Calculated distance to the site's neighbours, change in volume per atom and density of states near the Fermi level of 6 point defects in crystals that contain carbon are given below. Method: r2SCAN. Program: VASP.

```
crystal   crystal structure                      defect  mean distance to neighbours (Å)  change in volume (%)  DOS within 0.4 eV of the Fermi level (states/eV per atom)
HfTaNbC3               P3m1  Sc-doped, cell of 24 atoms                            2.285                  0.66                                                        0.2
Si5GeC4                  Cm                     8.33% N                            1.938                 −0.63                                                        0.1
Zr2SnC             P6_3/mmc                    6.25% Sc                            2.325                  0.07                                                        0.4
Zr3Ta4C7               C2/m                     14.3% P                            2.489                  6.27                                                        0.3
TaNbC2                 R-3m   O-doped, cell of 28 atoms                            2.375                  0.35                                                        0.3
Ge3C                   P2/m                       25% P                            1.832                  6.46                                                        0.2
```

Distance to the site's neighbours ranges from 1.832 Å for Ge3C with 25% P to 2.489 Å for Zr3Ta4C7 with 14.3% P. Density of states near the Fermi level and distance to the site's neighbours tend to rise together: where density of states near the Fermi level is higher, distance to the site's neighbours is mostly larger.

One exception: Zr2SnC with 6.25% Sc, with density of states near the Fermi level 0.4 states/eV per atom, has a distance to the site's neighbours of 2.325 Å, while Zr3Ta4C7 with 14.3% P, with density of states near the Fermi level 0.3 states/eV per atom, has 2.489 Å. So Zr2SnC with 6.25% Sc has the higher density of states near the Fermi level but its distance to the site's neighbours is smaller. Crystals that contain tantalum (3 of them) average 2.383 Å in distance to the site's neighbours. The remaining crystals average 2.032 Å.